**A look at minimum direct gap and effective electron mass in crystals that contain oxygen**

Each of the 12 crystals that contain oxygen in this table comes with its minimum direct gap and effective electron mass, as calculated with mBJ in VASP. These calculations start from structures that had already been relaxed with another method, PBEsol.

```
crystal             minimum direct gap (eV)  electron mass (mₑ)
RhAgO2 (R-3m)                         1.127               0.791
LiCu7O4 (C2/m)                        1.148               1.432
Zn2GePbO6 (R3)                        1.445               0.301
In2Cd3O6 (R3m)                        1.791               0.284
MgTaNbO6 (P4_2nm)                     3.454               2.078
Mg2HfTiO6 (P4/mmm)                    3.633               0.434
Mg2SnO4 (spinel)                      3.818               0.399
LiAsO3 (R-3c)                         4.352               0.619
ZnBeO2 (I-42d)                        4.613               0.449
Hf2SiSnO8 (I-4m2)                     5.376               0.714
Sc2AlGaO6 (P-6m2)                     5.437               0.695
Mg2HfSiO6 (R3)                        6.973               0.866
```

Of all the crystals here, Mg2HfSiO6 has the largest minimum direct gap (6.973 eV) and RhAgO2 the smallest (1.127 eV). Sorting the crystals by minimum direct gap does not bring any clear order to their effective electron masses.